**Hydrogen interstitials, calculated maximum shift of a host atom, density of states near the Fermi level and defect formation energy**

The table lists 11 hydrogen interstitials with their maximum shift of a host atom, density of states near the Fermi level and defect formation energy, calculated with PBEsol in VASP 6.6.1.

```
crystal	crystal structure	defect	max. shift of a host atom (Å)	DOS within 0.4 eV of the Fermi level (states/eV per atom)	defect formation energy (eV)
Ti	fcc	H interstitial, cell of 28 atoms	0.03	1.57	-0.82
ReB2	P6_3/mmc	H interstitial, cell of 25 atoms	0.03	0.19	0.95
HfSi2	Cmcm	H interstitial, cell of 31 atoms	0.12	0.28	0.95
Pt2Si3	P6_3/mmc	H interstitial, cell of 31 atoms	0.39	0.26	0.86
Y3Si2I	P-3m1	H interstitial, cell of 25 atoms	0.17	0.30	-0.36
Pd	P6_3/mmc	H interstitial, cell of 37 atoms	0.03	1.71	-0.28
Nb3Pb	Pm-3n	H interstitial, cell of 33 atoms	0.10	1.07	-0.36
Ba2TiNbO6	P4/mmm	H interstitial, cell of 31 atoms	0.18	0.23	1.37
NaAlSi	P4/nmm	H interstitial, +0.75% biaxial strain in the (001) plane, cell of 25 atoms	0.29	0.17	0.43
Al5Ni3	P4/mmm	H interstitial, cell of 33 atoms	0.30	0.33	0.72
NaAg2	cubic Laves	H interstitial, cell of 25 atoms	0.09	0.26	0.41
```

The defect formation energy ranges from −0.82 eV for the H interstitial in Ti to 1.37 eV for the H interstitial in Ba2TiNbO6. The density of states near the Fermi level and the defect formation energy tend to move in opposite directions. An exception is the H interstitial in HfSi2: its density of states near the Fermi level is higher than that of the H interstitial in NaAlSi (0.28 states/eV per atom against 0.17 states/eV per atom), yet its defect formation energy is higher (0.95 eV against 0.43 eV). The H interstitial in Al5Ni3 and the H interstitial in NaAg2 likewise depart from the tendency. The density of states near the Fermi level of the H interstitial in Al5Ni3 is higher (0.33 states/eV per atom against 0.26 states/eV per atom), but its defect formation energy, at 0.72 eV, is higher than the 0.41 eV of the H interstitial in NaAg2.

Neutral defects are assumed throughout. The energies are referred to exchange of atoms with the pure elements.